The table lists the lattice parameter b and band gap of 7 crystals of space group I222 that contain sulfur, calculated with r2SCAN in VASP.

```
crystal	b (Å)	band gap (eV)
Na4ZnCdS4	6.5837	2.645
Au2SiPbS4	7.2376	1.580
CaAu2SiS4	6.9094	1.530
SrAu2SiS4	7.4888	1.350
GaTlS2	7.5944	0.965
BaAg2SnS4	7.2385	0.829
GaInS2	7.6766	0.350
```

The largest lattice parameter b belongs to GaInS2 (7.6766 Å), the smallest lattice parameter b to Na4ZnCdS4 (6.5837 Å). Lattice parameter b and band gap tend to run opposite ways: a larger lattice parameter b mostly means a smaller band gap. Au2SiPbS4 and CaAu2SiS4 run against the tendency. Au2SiPbS4 has the larger lattice parameter b, 7.2376 Å against 6.9094 Å, yet the larger band gap, 1.580 eV against 1.530 eV.